# Calculated mean nearest-neighbour distance and band gap of crystals of space group Pnma that contain oxygen

I calculated the mean nearest-neighbour distance and band gap of 10 crystals of space group Pnma that contain oxygen with PBEsol, running the unnamed code, and set out the values in the table below.

\begin{tabular}{lrr}
\hline
crystal & mean nearest-neighbour distance (Å) & band gap (eV) \\
\hline
LuCrO3 & 2.01 & 1.1 \\
La3NbO7 & 2.15 & 3.0 \\
YTa3O9 & 1.99 & 2.8 \\
Ag2HIO & 1.83 & 1.1 \\
Cs2O & 2.68 & 1.7 \\
Sc2O3 & 2.09 & 2.3 \\
LaBO3 & 1.58 & 4.7 \\
GaInO3 & 2.02 & 1.8 \\
MgSiO3 & 1.84 & 5.8 \\
SrHfO3 & 2.16 & 4.2 \\
\hline
\end{tabular}

Although the mean nearest-neighbour distance of Ag2HIO (1.83 Å) is close to that of MgSiO3 (1.84 Å), their band gaps differ markedly, at 1.1 eV and 5.8 eV. I can see no clear relation between mean nearest-neighbour distance and band gap in this table.